A table of crystals of two elements with their band gap, mean nearest-neighbour distance and density

Each row is one of 9 crystals of two elements. The band gap, mean nearest-neighbour distance and density come from calculations with MS2. The program was GPAW 26.7.0.

| crystal | structure | band gap (eV) | mean nearest-neighbour distance (Å) | density (g/cm³) |
|---|---|---|---|---|
| GeSn | zinc blende | 0.00 | 2.6432 | 5.588 |
| Cu3Sb | Fm-3m | 0.00 | 2.6483 | 9.070 |
| TiSi2 | fluorite | 0.00 | 2.5714 | 3.300 |
| Ni3S2 | R32 | 0.00 | 2.2354 | 6.128 |
| Si3Ge | P-4m2 | 0.79 | 2.3695 | 3.144 |
| GaP | R-3m | 1.13 | 2.2970 | 4.035 |
| GaP | zinc blende | 1.95 | 2.3786 | 4.035 |
| GeO2 | P3_121 | 3.64 | 1.7664 | 4.266 |
| MgH2 | rutile | 4.32 | 1.9231 | 1.464 |

Crystals with a larger band gap tend to have a smaller mean nearest-neighbour distance. The rule is not strict. Compare GaP (zinc blende) and Ni3S2. GaP (zinc blende) has the larger band gap, 1.95 eV against 0.00 eV. But its mean nearest-neighbour distance, 2.3786 Å, is larger than the 2.2354 Å of Ni3S2.